Calculated minimum direct gap, Young's modulus, density and elastic constant C13 of crystals of four elements

Calculations with PBE in VASP were carried out for 11 crystals of four elements, and the resulting minimum direct gap, Young's modulus, density and elastic constant C13 are tabulated below.

<table>
<tr><th>crystal</th><th>minimum direct gap (eV)</th><th>Young's modulus (GPa)</th><th>density (g/cm³)</th><th>C13 (GPa)</th></tr>
<tr><td>K2Mg2BiSb (P4mm)</td><td>0.79</td><td>33.7</td><td>3.78</td><td>12</td></tr>
<tr><td>NaCaLaCl6 (P312)</td><td>4.40</td><td>27.9</td><td>2.59</td><td>19</td></tr>
<tr><td>RbLiSO4 (P6_3)</td><td>5.39</td><td>46.5</td><td>2.85</td><td>21</td></tr>
<tr><td>InAgPCl (P3m1)</td><td>0.82</td><td>44.4</td><td>4.41</td><td>25</td></tr>
<tr><td>Li2CdSiSe4 (I-4)</td><td>2.40</td><td>38.1</td><td>3.91</td><td>28</td></tr>
<tr><td>Zn4TeSe2S (P3m1)</td><td>0.38</td><td>66.6</td><td>4.97</td><td>30</td></tr>
<tr><td>NaYZnN2 (I4mm)</td><td>0.97</td><td>111.8</td><td>4.40</td><td>39</td></tr>
<tr><td>Al2GaInP4 (P-4m2)</td><td>1.65</td><td>108.2</td><td>3.40</td><td>55</td></tr>
<tr><td>CaTiSO2 (P3m1)</td><td>1.93</td><td>116.3</td><td>3.54</td><td>79</td></tr>
<tr><td>Al2GaInN4 (P-4m2)</td><td>1.62</td><td>232.9</td><td>5.04</td><td>132</td></tr>
<tr><td>ScNbSi2O8 (I-4m2)</td><td>3.02</td><td>259.6</td><td>4.18</td><td>143</td></tr>
</table>

If the crystals are compared pairwise, the one with the higher elastic constant C13 mostly also has the higher Young's modulus. If Li2CdSiSe4 is compared with RbLiSO4, the tendency is seen to be reversed. The elastic constant C13 of Li2CdSiSe4 (28 GPa) is higher than that of RbLiSO4 (21 GPa), whereas its Young's modulus (38.1 GPa) is lower than that of RbLiSO4 (46.5 GPa). The elastic constant C13 ranges from 12 GPa for K2Mg2BiSb to 143 GPa for ScNbSi2O8.